Results for crystals that contain beryllium: band gaps

The values below are band gaps of 14 crystals that contain beryllium, computed with r2SCAN+D4 as implemented in VASP 6.6.1. Before these calculations, all structures had been relaxed with PBEsol. Mean atomic masses are taken from the formulas, while all other values are calculated.

| crystal | band gap (eV) | mean atomic mass (u) |
|---|---|---|
| BeO (wurtzite) | 8.51 | 12.5 |
| BeS (zinc blende) | 3.56 | 20.5 |
| Be8SeS7 (F-43m) | 3.24 | 23.5 |
| BeSe (zinc blende) | 3.09 | 44.0 |
| LiBePS4 (I-4) | 3.05 | 25.0 |
| Be8Se5S3 (I-4m2) | 2.93 | 35.2 |
| Be2SeS (P-4m2) | 2.92 | 32.3 |
| Zn3BeTe4 (P-43m) | 2.32 | 89.4 |
| BeTe (zinc blende) | 2.31 | 68.3 |
| ZnBe3Te4 (P-43m) | 2.20 | 75.4 |
| ZnBeTe2 (P-4m2) | 2.01 | 82.4 |
| MgBe7 (P-6m2) | 0.00 | 10.9 |
| Mg3Be (P6_3/mmc) | 0.00 | 20.5 |
| MgBe (Pmma) | 0.00 | 16.7 |

The data give no sign of a clear connection between mean atomic mass and band gap. A mean band gap of 0.00 eV holds for the 3 crystals that contain magnesium, and a mean of 3.29 eV for all others. Down one group, with everything else unchanged, the band gap falls throughout: BeS 3.56 eV, BeSe 3.09 eV, BeTe 2.31 eV.